## Results for crystals that contain lithium: densities of states near the Fermi level

Using GPAW with r2SCAN, we computed densities of states near the Fermi level for 8 crystals that contain lithium. The values follow. The geometries come from an earlier PBEsol relaxation. The mean atomic mass is taken from the formula rather than computed.

| crystal | structure | mean atomic mass (u) | DOS within 0.2 eV of the Fermi level (states/eV per atom) |
|---|---|---|---|
| Li2CuO2 | Immm | 21.88 | 0.605 |
| LiAl3 | Cu3Au type | 21.97 | 0.298 |
| LiTiS2 | P-3m1 | 29.73 | 0.488 |
| Li2Pt | P6/mmm | 69.65 | 0.215 |
| LiPd3 | Cu3Au type | 81.55 | 0.896 |
| Li3Sn2Bi2 | C2/m | 96.60 | 0.358 |
| LiBi | P4/mmm | 107.96 | 0.308 |
| LiAu3 | Cu3Au type | 149.46 | 0.301 |

The highest density of states near the Fermi level belongs to LiPd3 (0.896 states/eV per atom), the lowest to Li2Pt (0.215 states/eV per atom). Across these crystals, the mean atomic mass says little about the density of states near the Fermi level.